This entry covers 12 crystals of space group P-3m1. Their elastic constant C33, elastic constant C11, elastic constant C13 and Debye temperature come from PBEsol calculations run in SIESTA 5.4.2.

\begin{tabular}{lrrrr}
\hline
crystal & C33 (GPa) & C11 (GPa) & C13 (GPa) & elastic Debye temperature (K) \\
\hline
HfMoN2 & 743.84 & 504 & 191.6 & 627.0 \\
BaCd2P2 & 101.36 & 114 & 34.0 & 285.9 \\
KAu3Se2 & 26.69 & 45 & 18.5 & 130.7 \\
SnP & 79.63 & 77 & 39.6 & 224.3 \\
SnPb2Se3 & 78.93 & 94 & 41.6 & 221.4 \\
SrAg2Se2 & 87.10 & 88 & 40.4 & 200.3 \\
Y2O3 & 178.43 & 258 & 100.6 & 426.3 \\
Sc2InN3 & 381.15 & 398 & 99.3 & 675.9 \\
AlIn2Sb3 & 67.10 & 80 & 55.4 & 168.1 \\
Cd2SnS3 & 106.57 & 118 & 58.8 & 287.9 \\
Hg2SnS3 & 107.72 & 119 & 65.8 & 230.1 \\
Zr2NbO6 & 333.29 & 391 & 222.2 & 589.5 \\
\hline
\end{tabular}

The highest Debye temperature belongs to Sc2InN3, and the lowest to KAu3Se2. In general, where the Debye temperature is higher, the elastic constant C33 is higher too, with some exceptions. It does not hold for BaCd2P2 and Hg2SnS3. Here the crystal with the higher Debye temperature, BaCd2P2 (285.9 K against 230.1 K), is also the one whose elastic constant C33 is lower (101.36 GPa against 107.72 GPa). Averaged over the 3 crystals that contain selenium, the Debye temperature is 184.1 K. For the rest it is 390.6 K.